Let us work through a set of 9 films with (11-20) faces. Their ionisation energy, electron affinity and band gap were calculated with GPAW at the PBE level and are listed below. Keep in mind that the geometries come from an earlier relaxation with PBEsol.

```json
[
  {"crystal": "ZnSiP2(11-20)", "crystal structure": "R3m", "film": "7.5 Å", "ionisation energy (eV)": 5.3, "electron affinity (eV)": 4.71, "band gap (eV)": 0.546},
  {"crystal": "InN(11-20)", "crystal structure": "wurtzite", "film": "5.3 Å", "ionisation energy (eV)": 5.2, "electron affinity (eV)": 4.75, "band gap (eV)": 0.406},
  {"crystal": "In2TeC(11-20)", "crystal structure": "R3m", "film": "7.9 Å", "ionisation energy (eV)": 4.7, "electron affinity (eV)": 3.97, "band gap (eV)": 0.701},
  {"crystal": "NaBiSeS(11-20)", "crystal structure": "R3m", "film": "6.1 Å", "ionisation energy (eV)": 4.6, "electron affinity (eV)": 3.90, "band gap (eV)": 0.722},
  {"crystal": "Ga2InSb2As(11-20)", "crystal structure": "P3m1", "film": "6.5 Å", "ionisation energy (eV)": 4.6, "electron affinity (eV)": 4.41, "band gap (eV)": 0.176},
  {"crystal": "SnPbTe2(11-20)", "crystal structure": "R-3m", "film": "9.0 Å", "ionisation energy (eV)": 4.5, "electron affinity (eV)": 3.90, "band gap (eV)": 0.628},
  {"crystal": "TiSiC2(11-20)", "crystal structure": "P3m1", "film": "6.5 Å", "ionisation energy (eV)": 4.2, "electron affinity (eV)": 3.41, "band gap (eV)": 0.821},
  {"crystal": "SrAlGeH(11-20)", "crystal structure": "P3m1", "film": "4.2 Å", "ionisation energy (eV)": 3.7, "electron affinity (eV)": 3.21, "band gap (eV)": 0.466},
  {"crystal": "Y2ScBiN4(11-20)", "crystal structure": "–", "film": "8 Å, Bi at the surface", "ionisation energy (eV)": 3.1, "electron affinity (eV)": 1.80, "band gap (eV)": 1.303}
]
```

The band gap ranges from 0.176 eV for Ga2InSb2As(11-20) up to 1.303 eV for Y2ScBiN4(11-20). Here the two properties run against each other: where the band gap is larger, the electron affinity is usually smaller.

An exception appears with In2TeC(11-20) and SrAlGeH(11-20). Although In2TeC(11-20) has the larger band gap (0.701 eV against 0.466 eV), its electron affinity of 3.97 eV is larger than the 3.21 eV of SrAlGeH(11-20). If we pick out the 3 crystals that contain indium, their mean band gap is 0.428 eV, compared with 0.748 eV for the remaining ones.